# Net spin moments per atom of crystals of four elements

For 6 crystals of four elements, the net spin moments per atom were calculated with PW91 using SIESTA. The results are given in the table. All crystal structures were relaxed beforehand with PBE. Unlike the other columns, the mean atomic mass was derived from the formula.

```json
[
  {"crystal": "Li2V3MnO8", "structure": "R3m", "mean atomic mass (u)": 24.97, "net moment per atom (μB)": 0.6},
  {"crystal": "Mn2In8CuAu", "structure": "P422", "mean atomic mass (u)": 107.41, "net moment per atom (μB)": 0.0},
  {"crystal": "MnFeP2O6", "structure": "R3", "mean atomic mass (u)": 26.87, "net moment per atom (μB)": 0.1},
  {"crystal": "Mn2In8CuAg", "structure": "P422", "mean atomic mass (u)": 99.99, "net moment per atom (μB)": 0.0},
  {"crystal": "Ca2NbRuO6", "structure": "P4/mmm", "mean atomic mass (u)": 37.01, "net moment per atom (μB)": 0.1},
  {"crystal": "Ba2CaIrO6", "structure": "Fm-3m", "mean atomic mass (u)": 60.30, "net moment per atom (μB)": 0.3}
]
```

Crystals with a larger net spin moment per atom tend to have a lower mean atomic mass, although not without exception. Compared with MnFeP2O6, Ba2CaIrO6 has a larger net spin moment per atom (0.3 μB against 0.1 μB) and nevertheless a higher mean atomic mass (60.30 u against 26.87 u).